### Band gaps of crystals that contain sulfur

We start from a table of 17 crystals that contain sulfur. The columns give the band gaps, which were obtained from WC calculations run in GPAW. The atomic positions and cell shapes were taken from a relaxation with PBEsol. Note the difference in kind here: the mean atomic mass comes from the formula alone, not from the calculations.

| crystal | structure | band gap (eV) | mean atomic mass (u) |
|---|---|---|---|
| Mg3Hg2Te3S2 | Cm | 0.00 | 92.1 |
| ZnS | P6_3mc | 2.08 | 48.7 |
| CdHgTeS | P4/mmm | 0.00 | 118.2 |
| SrC2S2N2 | C2/c | 3.72 | 29.1 |
| LiGaS2 | Pna2_1 | 3.05 | 35.2 |
| Hg4Te2SeS | Cm | 0.00 | 146.1 |
| Na3AsS4 | P-43m | 2.82 | 34.0 |
| Bi2SO2 | I4/mmm | 0.73 | 96.4 |
| Mn3HgTe2SeS | P3m1 | 0.00 | 91.5 |
| MnS | NiAs type | 0.00 | 43.5 |
| BaC2S2N2 | C2/c | 3.81 | 36.2 |
| MgZn2S3 | P3m1 | 2.22 | 41.9 |
| KInS2 | R-3m | 1.94 | 54.5 |
| MnRhS4 | P2_1/c | 0.00 | 47.7 |
| FeCo3S8 | R-3 | 0.00 | 40.8 |
| Zn2CdS3 | Imm2 | 1.56 | 56.6 |
| ZnCdHgS3 | P3m1 | 0.45 | 79.1 |

Comparing the columns, crystals with a higher mean atomic mass mostly have a smaller band gap. An exception appears with Zn2CdS3 and FeCo3S8. Although Zn2CdS3 has the higher mean atomic mass (56.6 u against 40.8 u), its band gap of 1.56 eV is larger than the 0.00 eV of FeCo3S8.